Using VASP at the HSE03 level, we obtain the electron affinity and band gap for 10 films that contain antimony. The table below summarizes them. We take the crystal structures from relaxations carried out beforehand with PBE.

```
crystal,crystal structure,film,electron affinity (eV),band gap (eV)
AlGa2SbP2(11-20),P3m1,4.1 Å,3.5,2.3
Sb4Te3Se3(010),C2/m,8.3 Å,3.9,1.5
AlInSbAs(11-20),R3m,8.8 Å,3.8,1.4
Ga3Sb2As(100),Imm2,8.6 Å,3.8,1.2
GaInSb2(11-20),P3m1,6.8 Å,4.3,0.9
B2SbP(11-20),P3m1,8.7 Å,4.3,0.8
In3Sb2As(100),I-4m2,6.9 Å,4.2,0.7
GaIn2SbAs2(010),Imm2,19.6 Å,4.1,0.7
InSb(110),zinc blende,18.8 Å,4.1,0.6
Ba3Cd2Sb4(010),C2/m,9.9 Å,3.3,0.2
```

We find no clear connection between the electron affinity and the band gap of these crystals. For the 5 crystals that contain indium, the electron affinity averages 4.1 eV. The remaining crystals average 3.8 eV.